This page collects the minimum direct gap and formation energy of 13 crystals of space group I-4, as calculated with PBEsol in GPAW 26.7.0. The column for mean atomic mass is derived from the formula alone and is not a calculated result.

```json
[
  {"crystal": "In2HgTe4", "mean atomic mass (u)": 134, "minimum direct gap (eV)": 0.5, "formation energy (eV/atom)": -0.2659},
  {"crystal": "MgAg2SnS4", "mean atomic mass (u)": 61, "minimum direct gap (eV)": 0.7, "formation energy (eV/atom)": -0.5556},
  {"crystal": "ZnAg2GeS4", "mean atomic mass (u)": 60, "minimum direct gap (eV)": 0.8, "formation energy (eV/atom)": -0.4001},
  {"crystal": "Li2GePbSe4", "mean atomic mass (u)": 76, "minimum direct gap (eV)": 1.2, "formation energy (eV/atom)": -0.6163},
  {"crystal": "AlAsS4", "mean atomic mass (u)": 38, "minimum direct gap (eV)": 1.7, "formation energy (eV/atom)": -0.4108},
  {"crystal": "CdGePbSe4", "mean atomic mass (u)": 101, "minimum direct gap (eV)": 1.7, "formation energy (eV/atom)": -0.3279},
  {"crystal": "CdGePbS4", "mean atomic mass (u)": 74, "minimum direct gap (eV)": 2.3, "formation energy (eV/atom)": -0.4281},
  {"crystal": "YNbGe2O8", "mean atomic mass (u)": 38, "minimum direct gap (eV)": 3.0, "formation energy (eV/atom)": -2.4296},
  {"crystal": "Ca2WTeO8", "mean atomic mass (u)": 43, "minimum direct gap (eV)": 3.0, "formation energy (eV/atom)": -2.2666},
  {"crystal": "Sr2WTeO8", "mean atomic mass (u)": 51, "minimum direct gap (eV)": 3.0, "formation energy (eV/atom)": -2.2709},
  {"crystal": "ZnAl2S4", "mean atomic mass (u)": 35, "minimum direct gap (eV)": 3.1, "formation energy (eV/atom)": -1.0221},
  {"crystal": "Ba2WTeO8", "mean atomic mass (u)": 60, "minimum direct gap (eV)": 3.2, "formation energy (eV/atom)": -2.2412},
  {"crystal": "BaZrHfPbO6", "mean atomic mass (u)": 71, "minimum direct gap (eV)": 3.4, "formation energy (eV/atom)": -2.9653}
]
```

BaZrHfPbO6 has the largest minimum direct gap in the table, at 3.4 eV, while In2HgTe4 has the smallest minimum direct gap, at 0.5 eV. There is a general tendency here: where the minimum direct gap is larger, the formation energy is usually lower.

This does not hold for CdGePbSe4 and MgAg2SnS4. The minimum direct gap of CdGePbSe4 is larger (1.7 eV against 0.7 eV), but its formation energy of -0.3279 eV/atom is higher than the -0.5556 eV/atom of MgAg2SnS4. The 5 crystals that contain oxygen have a mean minimum direct gap of 3.1 eV, compared with 1.5 eV for the rest.